The volume per atom and density of states near the Fermi level given here for 11 crystals with the half-Heusler structure are results of LDA calculations carried out with CP2K 2026.2.

```
crystal	volume per atom (Å³)	DOS within 0.2 eV of the Fermi level (states/eV per atom)
MnCoS	12.363	0.6
MnCoSe	13.757	0.5
MgNiAs	15.226	0.5
FeNiSb	15.623	1.8
MnNiSb	16.026	0.2
MgAgP	18.222	0.1
MgNiBi	19.279	0.5
InNiSb	19.292	0.4
MgAgAs	19.547	0.1
MgAgSb	22.402	0.2
MgAgBi	23.935	0.2
```

A tendency is seen for the volume per atom to be smaller in crystals whose density of states near the Fermi level is higher. MgAgSb does not follow this tendency. Compared with MgAgP, it has the higher density of states near the Fermi level (0.2 states/eV per atom against 0.1 states/eV per atom), but the larger volume per atom (22.402 Å³ against 18.222 Å³). A further exception is found for FeNiSb and MnCoSe: the density of states near the Fermi level of FeNiSb is higher (1.8 states/eV per atom against 0.5 states/eV per atom), yet its volume per atom is larger than that of MnCoSe (15.623 Å³ against 13.757 Å³). The volume per atom ranges from 12.363 Å³ for MnCoS to 23.935 Å³ for MgAgBi.